**On the band gap, density and volume per atom of crystals of space group I-42m that contain selenium**

For 10 crystals of space group I-42m that contain selenium, the band gap, density and volume per atom were calculated with PBEsol using CP2K, and the results are gathered in the following table. The mean atomic mass requires no calculation, since it is fixed by the chemical formula alone.

| crystal | mean atomic mass (u) | band gap (eV) | density (g/cm³) | volume per atom (Å³) |
|---|---|---|---|---|
| ZrHf2TiSe8 | 93.99 | 0.17 | 6.769 | 23.055 |
| Cu2HgSnSe4 | 95.28 | 0.00 | 6.375 | 24.817 |
| CdCu2SnSe4 | 84.26 | 0.00 | 5.647 | 24.779 |
| CdCu2GeSe4 | 78.50 | 0.00 | 5.610 | 23.238 |
| In2CdSe4 | 93.99 | 0.58 | 5.501 | 28.370 |
| ZnCu2GeSe4 | 72.62 | 0.00 | 5.474 | 22.031 |
| MnCu2SnSe4 | 77.08 | 0.00 | 5.421 | 23.608 |
| AlCd2AgSe4 | 84.44 | 0.59 | 5.272 | 26.596 |
| LiAlCd2Se4 | 71.83 | 1.52 | 4.592 | 25.977 |
| Rb3NbSe4 | 83.15 | 1.97 | 3.035 | 45.492 |

On the whole, crystals with a larger band gap also tend to have a larger volume per atom, although the tendency is not without exceptions. ZrHf2TiSe8 runs against this tendency: its band gap of 0.17 eV is larger than that of Cu2HgSnSe4 (0.00 eV), yet its volume per atom, 23.055 Å³, is smaller than the 24.817 Å³ found for Cu2HgSnSe4. For the 5 crystals that contain copper, the band gap averages 0.00 eV, whereas for the remaining crystals it averages 0.97 eV.